Results for crystals that contain titanium: density of states near the Fermi level and formation energy

The table below lists the density of states near the Fermi level and formation energy of 12 crystals that contain titanium, as calculated with AM05 in VASP 6.6.1. The mean atomic mass is not a calculated result. It follows directly from the chemical formula.

| crystal | structure | DOS within 0.2 eV of the Fermi level (states/eV per atom) | mean atomic mass (u) | formation energy (eV/atom) |
|---|---|---|---|---|
| Ti5Ir3 | P4/mmm | 0.678 | 102 | -0.7290 |
| Ti2TaGe6 | C222 | 0.336 | 79 | -0.4817 |
| HfTiWSi6 | P2 | 0.253 | 64 | -0.6091 |
| Ti3Ag | I4/mmm | 1.467 | 63 | 0.0646 |
| ZrHfTi2Si4 | Pm | 0.280 | 60 | -0.9228 |
| Ti2Zn | P6_3/mmc | 1.686 | 54 | -0.1019 |
| HfTi2C3 | P-3m1 | 0.149 | 52 | -0.8729 |
| Ti2SiGe | Immm | 0.613 | 49 | -0.5873 |
| Zr3TiN4 | Pm-3m | 0.384 | 47 | -1.8055 |
| TiNb2N3 | P-3m1 | 0.434 | 46 | -1.3618 |
| TiAl | R-3m | 1.095 | 37 | -0.1890 |
| Ti3Al4 | I4/mmm | 0.783 | 36 | -0.2107 |

As a rule, though not without exceptions, the crystals with the higher formation energy are also those with the higher density of states near the Fermi level. This does not hold for HfTiWSi6 and TiNb2N3. The formation energy is -0.6091 eV/atom for HfTiWSi6 and -1.3618 eV/atom for TiNb2N3, whereas the density of states near the Fermi level is 0.253 states/eV per atom for HfTiWSi6 and 0.434 states/eV per atom for TiNb2N3, so that the density of states near the Fermi level of HfTiWSi6 is lower. At 1.686 states/eV per atom, the density of states near the Fermi level of Ti2Zn is the highest in this set. That of HfTi2C3, at 0.149 states/eV per atom, is the lowest. Separating the 3 crystals that contain hafnium from the rest gives mean densities of states near the Fermi level of 0.227 states/eV per atom and 0.831 states/eV per atom, respectively.